For 11 films that contain tin, the ionisation energy, band gap and mean nearest-neighbour distance given below were calculated with PBE using VASP.

```
crystal           crystal structure                    film  ionisation energy (eV)  band gap (eV)  mean nearest-neighbour distance (Å)
SnO2(100)                      Pbcn                   9.6 Å                   7.912          1.040                                2.039
K2Sn2SbAs(11-20)               P3m1                   4.3 Å                   3.134          0.674                                2.930
MgSnAs2(110)                  I-42d                   6.5 Å                   5.089          0.501                                2.612
Cs2SnCl6(100)                 Fm-3m                  15.2 Å                   7.164          2.652                                2.744
GeSn2Te2Se(010)              P2_1/m                   8.7 Å                   4.576          0.594                                2.808
SnSe(001)                 rock salt                  12.1 Å                   4.150          0.507                                2.767
CdSnO3(001)                    Pnma                   5.6 Å                   6.252          0.842                                2.085
Sn3Te2Se(11-20)               P-3m1                   4.5 Å                   4.702          1.006                                2.875
SnPbTe2(110)                 P4/mmm                   9.7 Å                   4.181          0.346                                3.175
TiSnPb2O6(010)                 Amm2                   8.0 Å                   5.343          2.215                                2.023
Zr2SnO6(010)                      –  8 Å, Sn at the surface                   5.834          1.663                                2.027
```

Crystals with a larger mean nearest-neighbour distance generally have a lower ionisation energy. Take Cs2SnCl6(100) and TiSnPb2O6(010). The mean nearest-neighbour distance of Cs2SnCl6(100) is larger, 2.744 Å against 2.023 Å, but its ionisation energy, 7.164 eV, is higher than that of TiSnPb2O6(010), 5.343 eV. Although their mean nearest-neighbour distance is almost equal (2.039 Å for SnO2(100), 2.023 Å for TiSnPb2O6(010)), the two crystals differ markedly in ionisation energy, with 7.912 eV and 5.343 eV. The mean ionisation energy is 6.335 eV for the 4 crystals that contain oxygen and 4.714 eV for all other crystals in the table. Among the crystals listed, SnO2(100) has the highest ionisation energy, at 7.912 eV, and K2Sn2SbAs(11-20) the lowest ionisation energy, at 3.134 eV.